Mean nearest-neighbour distance and electron affinity computed for a set of films that contain sulfur

Each of the 8 films that contain sulfur in the table was calculated with PBE in the unnamed plane-wave code, and the table gives the resulting mean nearest-neighbour distance and electron affinity.

```
crystal         crystal structure                   film  mean nearest-neighbour distance (Å)  electron affinity (eV)
ZnHg2TeS2(100)               Imm2                  4.3 Å                                2.414                    3.93
BaLi2GeS4(100)              I-42m                 16.7 Å                                2.415                    4.02
SnPbSeS(11-20)                R3m                 10.7 Å                                2.697                    3.80
Li2S(110)            antifluorite                  8.1 Å                                2.404                    1.80
Ge2SnTe2S(010)                 Cm                  4.2 Å                                2.660                    3.83
Pb2SeS(110)                  P4mm                 18.4 Å                                2.837                    3.51
CuAgAs2S2(100)             Pmn2_1                  5.8 Å                                2.265                    3.92
Si2SO3(100)                     –  8 Å, S at the surface                                1.829                    3.69
```

The largest mean nearest-neighbour distance in the table belongs to Pb2SeS(110) (2.837 Å), the smallest to Si2SO3(100) (1.829 Å). Knowing the electron affinity of a crystal in this set says little about its mean nearest-neighbour distance.